### Table of lattice parameter a, formation energy and net spin moment per atom for crystals of space group P-62m that contain boron

Calculations with PBE in VASP 6.6.1 give the lattice parameter a, formation energy and net spin moment per atom of the 8 crystals of space group P-62m that contain boron listed below. The column of mean atomic masses is derived from the formulas rather than computed.

\begin{tabular}{lrrrr}
\hline
crystal & a (Å) & mean atomic mass (u) & formation energy (eV/atom) & net moment per atom (μB) \\
\hline
HfMnIr2B2 & 8.715 & 106.6 & -0.663 & 0.340 \\
ZrCrNi2B2 & 8.413 & 47.0 & -0.431 & 0.199 \\
HfCrNi2B2 & 8.353 & 61.6 & -0.473 & 0.193 \\
TiCrNi2B2 & 8.194 & 39.8 & -0.483 & 0.163 \\
Ni6Pb5B2 & 6.747 & 108.4 & 0.023 & 0.000 \\
VCrRh2B2 & 8.817 & 55.1 & -0.420 & 0.000 \\
Co6Sn5B2 & 6.384 & 74.5 & -0.148 & 0.000 \\
Ni6Sn5B2 & 6.455 & 74.4 & -0.166 & 0.000 \\
\hline
\end{tabular}

In general, the formation energy is lower where the net spin moment per atom is larger, though not in every case. The tendency does not hold for ZrCrNi2B2 and TiCrNi2B2. The net spin moment per atom of ZrCrNi2B2 is larger (0.199 μB against 0.163 μB), but its formation energy is higher (-0.431 eV/atom against -0.483 eV/atom). In the series TiCrNi2B2 0.163 μB, ZrCrNi2B2 0.199 μB, HfCrNi2B2 0.193 μB, only one element changes, moving down its group, yet the net spin moment per atom goes up at some steps and down at others.